**Table of maximum atomic spin moments for crystals of space group P3m1**

Calculated quantities: maximum atomic spin moments. Set: 11 crystals of space group P3m1. Method: PBE. Program: CP2K. Structural relaxation was performed separately, with PBEsol. Mean atomic masses are obtained from the formulas, not from the calculations.

```
crystal    mean atomic mass (u)  max. spin moment of an atom (μB)
LaCeO3                     65.4                             0.000
V6Ge7Pb2C                  77.5                             0.000
Ti4MoAs4C                  59.9                             0.668
ZrCr3CN3                   37.7                             0.787
HfTiCrN3                   53.4                             2.359
MnSiN2                     27.8                             2.438
MnCrAsP                    53.2                             2.481
ZnCoSO                     43.1                             2.559
MnCrSbP                    64.9                             2.895
MnCrBiP                    86.7                             3.057
MnFePd9Pt                 105.3                             4.323
```

No clear relation between mean atomic mass and maximum atomic spin moment is seen in this table. Going down the group in the series MnCrAsP 2.481 μB, MnCrSbP 2.895 μB, MnCrBiP 3.057 μB, the maximum atomic spin moment increases monotonically. LaCeO3 and MnCrSbP have nearly the same mean atomic mass (65.4 u and 64.9 u) but clearly different maximum atomic spin moments (0.000 μB and 2.895 μB).